Calculations with r2SCAN in the unnamed code gave the density, volume per atom and density of states near the Fermi level shown here. The set covers 10 crystals of space group P4/nmm. The mean atomic mass is not a calculated result. It follows from the formula.

```
crystal  density (g/cm³)  volume per atom (Å³)  mean atomic mass (u)  DOS within 0.2 eV of the Fermi level (states/eV per atom)
LuTe2                8.4                28.222                 143.4                                                      0.149
NaAlGa               3.1                21.448                  39.9                                                      0.381
YTiGe                5.5                21.000                  69.8                                                      0.921
LaFeSi               6.1                20.100                  74.3                                                      0.907
LuS2                 7.1                18.692                  79.7                                                      0.127
AlAgSi               5.1                17.559                  54.3                                                      0.219
ZrPtGe2             10.3                17.385                 107.9                                                      0.482
HfTaN               14.3                14.432                 124.5                                                      0.415
RhRu                12.4                13.617                 102.0                                                      1.017
NiRuGe               9.8                13.131                  77.5                                                      0.522
```

Of all entries, LuTe2 shows the largest volume per atom, 28.222 Å³. At the other end is NiRuGe, with 13.131 Å³. In most cases, where the density is higher, the volume per atom is smaller. Compare LuTe2 and AlAgSi. LuTe2 has the higher density, 8.4 g/cm³ against 5.1 g/cm³. Its volume per atom, 28.222 Å³, is still larger than the 17.559 Å³ of AlAgSi. Why LuTe2 is denser than AlAgSi: its atoms are heavier on average. The masses are 143.4 u and 54.3 u. This is enough to offset the larger volume per atom of LuTe2.